Table of mean nearest-neighbour distance, effective electron mass, density and band gap for crystals that contain oxygen

We ran PBE+U+D3(BJ)-ATM calculations in the unnamed plane-wave code for 11 crystals that contain oxygen, and the table gives their mean nearest-neighbour distance, effective electron mass, density and band gap.

```
crystal             mean nearest-neighbour distance (Å)  electron mass (mₑ)  density (g/cm³)  band gap (eV)
BaSc2SnO6 (R32)                                  2.0573                0.41             5.43            1.3
ZnSn3O4 (I4mm)                                   2.1031                0.35             5.85            1.3
ScInCu2O4 (P-3m1)                                1.9348                0.43             5.43            1.3
BaSc2TiO6 (R32)                                  1.9845                1.07             4.67            2.2
ScAlCu2O4 (P-3m1)                                1.9090                0.54             4.76            2.4
Ti2SiSnO8 (I-4m2)                                1.8190                1.26             4.67            2.5
HfTiSiSnO8 (I-4m2)                               1.8267                0.89             6.01            2.7
BaSc2HfO6 (R32)                                  2.0620                0.51             6.32            2.9
BaSc2ZrO6 (R32)                                  2.0638                0.70             5.21            3.1
Hf2SiSnO8 (I-4m2)                                1.8462                0.55             7.21            3.5
ZrGeO4 (P4/nbm)                                  1.8704                1.08             6.04            3.6
```

The mean nearest-neighbour distance and the effective electron mass tend to move in opposite directions: a larger mean nearest-neighbour distance usually comes with a smaller effective electron mass. An exception appears with BaSc2ZrO6 (mean nearest-neighbour distance 2.0638 Å, effective electron mass 0.70 mₑ) and ScInCu2O4 (mean nearest-neighbour distance 1.9348 Å, effective electron mass 0.43 mₑ): the crystal with the larger mean nearest-neighbour distance, BaSc2ZrO6, has the larger effective electron mass. Replacing one element by its heavier group neighbours, as in BaSc2TiO6 1.9845 Å, BaSc2ZrO6 2.0638 Å, BaSc2HfO6 2.0620 Å, moves the mean nearest-neighbour distance in both directions.